A table of crystals that contain yttrium with their formation energy and band gap

Calculations with LDA in VASP supply the formation energy and band gap of 8 crystals that contain yttrium, and these values make up the table below.

| crystal | formation energy (eV/atom) | band gap (eV) |
|---|---|---|
| YAlO3 (R32) | −3.541 | 4.2 |
| LaYTaNbO8 (C2) | −3.601 | 3.8 |
| YInAu4 (F-43m) | −0.475 | 0.0 |
| Y2GaP3 (P-6m2) | −0.913 | 0.0 |
| CeYCo4Si4 (C2/m) | −0.880 | 0.0 |
| YB4 (P4/mbm) | −0.639 | 0.0 |
| YGaPt (P-62m) | −1.126 | 0.0 |
| LaY3Se4 (Pm-3m) | −1.914 | 0.0 |

In most cases, the crystals whose band gap is larger are those whose formation energy is lower. One exception is YAlO3. Its band gap of 4.2 eV exceeds the 3.8 eV of LaYTaNbO8, while its formation energy, at −3.541 eV/atom, is higher than that of LaYTaNbO8, at −3.601 eV/atom. Of the crystals in the table, YInAu4 has the highest formation energy, at −0.475 eV/atom, and LaYTaNbO8 the lowest, at −3.601 eV/atom.